### The band gap and effective electron mass of crystals that contain gallium from calculation

Calculations with VASP 6.6.1 at the PBEsol level supply the band gap and effective electron mass of the 9 crystals that contain gallium assembled in the table. Some of the crystals considered here exist only on paper, and calculations of this kind do not reveal whether all of them can be made.

\begin{tabular}{lrrr}
\hline
crystal & structure & band gap (eV) & electron mass (mₑ) \\
\hline
GaFeP2O6 & R3m & 0.4 & 2.02 \\
TaNb3Ga4O16 & C2 & 3.1 & 1.06 \\
LaLuGa2O6 & R32 & 3.7 & 0.42 \\
ScAlGa2O6 & R-3 & 3.7 & 0.39 \\
LiGaSeS & P2/c & 0.9 & 0.38 \\
Ga4SiSnO10 & Amm2 & 2.3 & 0.28 \\
Al5GaSb4P2 & Cm & 0.4 & 0.26 \\
Li2Ga4CuAgS8 & Amm2 & 1.2 & 0.21 \\
GaInTeS2 & Imm2 & 1.7 & 0.21 \\
\hline
\end{tabular}

No consistent connection between the band gap and the effective electron mass emerges from these data. The 5 crystals that contain oxygen have a mean effective electron mass of 0.83 mₑ, compared with 0.27 mₑ for the remainder.